The table lists the density, maximum zone-centre phonon frequency without LO shift, formation energy and volume per atom of 7 crystals that contain bismuth, all calculated with r2SCAN in VASP 6.6.1.

| crystal | density (g/cm³) | max. phonon at Γ, no LO shift (cm⁻¹) | formation energy (eV/atom) | volume per atom (Å³) |
|---|---|---|---|---|
| ThBi2 (P4/nmm) | 11.2 | 109.9 | −0.68 | 32.2 |
| Al4BiP3 (Amm2) | 3.7 | 431.6 | −0.46 | 23.0 |
| Th2BiN2 (I4/mmm) | 9.9 | 550.7 | −1.76 | 23.4 |
| Cs2RbBiF6 (Fm-3m) | 4.7 | 471.8 | −2.84 | 23.6 |
| Al3BiAs2 (Imm2) | 4.8 | 353.1 | −0.38 | 25.6 |
| Ba2BiAsO6 (Fm-3m) | 7.5 | 694.3 | −2.17 | 14.5 |
| InBi2BrO4 (P4/mmm) | 8.3 | 552.6 | −1.50 | 16.9 |

- Where the maximum zone-centre phonon frequency without LO shift was higher, the volume per atom was usually smaller.
- The tendency did not hold for Th2BiN2 and Al4BiP3. Th2BiN2 had a maximum zone-centre phonon frequency without LO shift of 550.7 cm⁻¹ and a volume per atom of 23.4 Å³, while Al4BiP3 had 431.6 cm⁻¹ and 23.0 Å³, so the higher maximum zone-centre phonon frequency without LO shift came with the larger volume per atom.
- The highest maximum zone-centre phonon frequency without LO shift in the table, 694.3 cm⁻¹, was found for Ba2BiAsO6. The lowest, 109.9 cm⁻¹, was found for ThBi2.